For 9 crystals of the CdI2 type, the mean nearest-neighbour distance, density, lattice parameter c and maximum zone-centre phonon frequency without LO shift were calculated in VASP 6.6.1 at the r2SCAN+rVV10 level and are listed below.

```
crystal  mean nearest-neighbour distance (Å)  density (g/cm³)  c (Å)  max. phonon at Γ, no LO shift (cm⁻¹)
MnI2                                   2.905             5.06  6.865                                173.85
PtS2                                   2.390             7.68  5.121                                343.97
PtO2                                   2.035            11.04  4.014                                572.55
SiTe2                                  2.716             5.57  6.779                                327.92
TiSe2                                  2.552             5.16  6.084                                304.05
PtTe2                                  2.705             9.95  5.305                                169.06
PtSe2                                  2.518             9.19  5.280                                227.21
TaSe2                                  2.596             8.43  6.321                                266.59
NiTe2                                  2.577             7.67  5.302                                224.72
```

By and large, lattice parameter c increases along with mean nearest-neighbour distance across these crystals. Against the tendency, PtTe2 shows a larger mean nearest-neighbour distance than TiSe2 (2.705 Å vs. 2.552 Å), while its lattice parameter c is smaller (5.305 Å vs. 6.084 Å). Of the crystals in the table, 4 contain platinum. Their mean lattice parameter c is 4.930 Å, compared with 6.270 Å for the remainder. The series PtO2 4.014 Å, PtS2 5.121 Å, PtSe2 5.280 Å, PtTe2 5.305 Å replaces one element by the next one down its group, and lattice parameter c grows at each step. Of all entries, MnI2 has the largest lattice parameter c at 6.865 Å, while PtO2 has the smallest at 4.014 Å.